## Crystals of space group Cm: calculated density and effective electron mass

For 6 crystals of space group Cm, the density and effective electron mass were determined by calculation. The method was PBE and the code was the unnamed code.

| crystal | density (g/cm³) | electron mass (mₑ) |
|---|---|---|
| NaHf2HO5 | 6.530 | 0.60 |
| LaLuTa2S8 | 5.375 | 0.52 |
| Cd6TeSe2S3 | 5.074 | 0.08 |
| In4BrCl3 | 4.171 | 0.29 |
| Si7Ge2Sn | 3.420 | 0.26 |
| Mg5HgSe2S4 | 3.383 | 0.22 |

On the whole, the data show a positive tendency, with a higher density mostly found alongside a larger effective electron mass. Comparing Si7Ge2Sn with Cd6TeSe2S3 illustrates a departure from the trend. With an effective electron mass of 0.26 mₑ against 0.08 mₑ, Si7Ge2Sn might be expected to follow the pattern, yet its density of 3.420 g/cm³ is lower than the 5.074 g/cm³ found for Cd6TeSe2S3.